**Crystals of space group Ama2: mean nearest-neighbour distance, formation energy and band gap**

This table holds mean nearest-neighbour distance, formation energy and band gap of 8 crystals of space group Ama2. None of it is measured. I calculated everything with PBE in VASP.

| crystal | mean nearest-neighbour distance (Å) | formation energy (eV/atom) | band gap (eV) |
|---|---|---|---|
| MgZnO2 | 1.97 | −2.0349 | 1.87 |
| CaMgO2 | 2.05 | −2.6774 | 3.06 |
| La2YNbO7 | 2.13 | −3.3614 | 2.99 |
| GaInAg2S4 | 2.39 | −0.3908 | 0.00 |
| Cu2ZnSnSe4 | 2.45 | −0.3389 | 0.00 |
| GaInAg2Se4 | 2.53 | −0.3748 | 0.00 |
| NiCu2Sn | 2.59 | −0.0539 | 0.00 |
| GaInAg2Te4 | 2.73 | −0.2415 | 0.00 |

Of all entries, GaInAg2Te4 has the largest mean nearest-neighbour distance (2.73 Å) and MgZnO2 the smallest (1.97 Å). Where the mean nearest-neighbour distance is larger, the formation energy is mostly higher as well. Compare La2YNbO7 and MgZnO2. The mean nearest-neighbour distance of La2YNbO7 is larger (2.13 Å against 1.97 Å), but its formation energy, −3.3614 eV/atom, is lower than that of MgZnO2, −2.0349 eV/atom. In the series GaInAg2S4 2.39 Å, GaInAg2Se4 2.53 Å, GaInAg2Te4 2.73 Å, one element steps down its group, and the mean nearest-neighbour distance rises at each step. Some of these crystals exist only on paper. Whether all of them can be made is not something these calculations show.